**Calculated values of net spin moment per atom and band gap on the k-point mesh across crystals that contain lutetium**

What follows is a table of net spin moment per atom and band gap on the k-point mesh for 10 crystals that contain lutetium, computed with VASP at the r2SCAN level. Structural relaxation was done in a separate, earlier step with PBE+U, and the values here were computed on the resulting structures. A gap below 0.1 eV counts as zero.

```
crystal     structure  net moment per atom (μB)  gap on the k-point mesh (eV)
Lu3MnO6        Cmc2_1                     0.000                           1.2
Ba3LuCrO6        R-3c                     0.000                           3.0
NaLuMn6O8          R3                     0.000                           0.6
LuMn4B3O10         Cm                     0.000                           2.6
Lu4Mn3O10      I4/mmm                     0.756                           0.0
Ba2LuNi3O7       Pmmm                     0.383                           0.0
K3LuMn2O7    P6_3/mmc                     0.462                           0.0
LuNiCuO4         C2/c                     0.000                           0.4
Ca2LuNi3O7       Pmmm                     0.308                           0.0
Ca3LuNiO6        R-3c                     0.091                           0.0
```

The band gaps on the k-point mesh and net spin moments per atom in the table broadly move in opposite directions, so that a crystal with a larger band gap on the k-point mesh usually has a smaller net spin moment per atom.